Using VASP, the band gap, electron affinity and ionisation energy of the 15 films that contain silicon collected in this table were computed with PBE. Prior to computing the properties, each structure was relaxed with PBEsol.

```
crystal,crystal structure,film,band gap (eV),electron affinity (eV),ionisation energy (eV)
HfSiO4(110),I4_1/amd,4.7 Å,4.04,3.8,7.831
Si6Ge3C(010),Cm,7.5 Å,0.18,4.5,4.710
SiGe(010),Ama2,"22.2 Å, H-capped",0.65,3.9,4.507
Sc2Si2O7(110),C2/m,5.1 Å,3.76,3.2,6.983
ZnSiN2(11-20),P3m1,9.1 Å,1.09,4.0,5.098
SnGeSiC(11-20),R3m,3.7 Å,0.85,4.0,4.889
ZnSiP2(11-20),R3m,3.8 Å,1.54,4.3,5.829
TiSiO4(100),Cmmm,9.4 Å,0.73,6.7,7.453
SiGe2Sn(11-20),R3m,"4.1 Å, H-capped",1.87,3.1,4.948
SiSn(010),Cm,"8.4 Å, H-capped",1.00,3.6,4.573
SiO2(110),C222_1,8.7 Å,5.18,3.1,8.255
Hf3SiO8(010),Cmmm,9.9 Å,2.18,4.9,7.076
SiGe3(10-10),P6_3mc,"3.4 Å, H-capped",1.72,3.1,4.870
TiSiC2(11-20),R3m,9.5 Å,0.78,3.5,4.240
SiTe2(110),I-42d,15.5 Å,0.94,4.5,5.403
```

Of all entries, Si6Ge3C(010) has the smallest band gap at 0.18 eV, whereas SiO2(110) reaches 5.18 eV, the largest band gap listed. Moving to entries with a larger band gap, one usually finds that the ionisation energy is higher as well.

This does not hold for SiGe3(10-10) compared with TiSiO4(100). With a larger band gap, 1.72 eV versus 0.73 eV, SiGe3(10-10) nonetheless has a lower ionisation energy, 4.870 eV versus 7.453 eV. The 5 crystals that contain oxygen have a mean band gap of 3.18 eV, compared with 1.06 eV for the rest.